The table lists the density of states near the Fermi level and distance to the site's neighbours of 10 point defects in crystals that contain silicon, calculated with PBEsol in GPAW.

| crystal | crystal structure | defect | DOS within 0.4 eV of the Fermi level (states/eV per atom) | mean distance to neighbours (Å) |
|---|---|---|---|---|
| TaSiAs | P4/nmm | Mn-doped, cell of 24 atoms | 0.274 | 2.626 |
| Ti2Si3Ge | C222 | 5.56% Ga | 0.397 | 2.705 |
| Si2Ge3Pb | Cm | 12.5% Al | 0.146 | 2.472 |
| TiSi | Cmmm | Hf-doped, cell of 32 atoms | 0.593 | 2.795 |
| SiGe4Sn | P3m1 | In-doped, cell of 24 atoms | 0.108 | 2.570 |
| ZrTiPd2Si4 | Pm | 25% Ge | 0.444 | 2.705 |
| CaAl2Si2 | P-3m1 | As-doped, cell of 30 atoms | 0.143 | 2.586 |
| ZrSi2 | Cmcm | Nb-doped, cell of 30 atoms | 0.288 | 2.749 |
| Si7Ge3Sn2 | P3m1 | 14.3% P | 0.189 | 2.414 |
| SiGe | Iba2 | 25% As | 0.301 | 2.487 |

Hf-doped TiSi has the highest density of states near the Fermi level in the table, and In-doped SiGe4Sn has the lowest density of states near the Fermi level. A higher density of states near the Fermi level is, in most cases, accompanied by a larger distance to the site's neighbours. Si7Ge3Sn2 with 14.3% P departs from this trend. Its density of states near the Fermi level is higher than that of In-doped SiGe4Sn (0.189 states/eV per atom against 0.108 states/eV per atom), yet its distance to the site's neighbours is smaller (2.414 Å against 2.570 Å). The mean density of states near the Fermi level is 0.478 states/eV per atom among the 3 crystals that contain titanium and 0.207 states/eV per atom among the rest.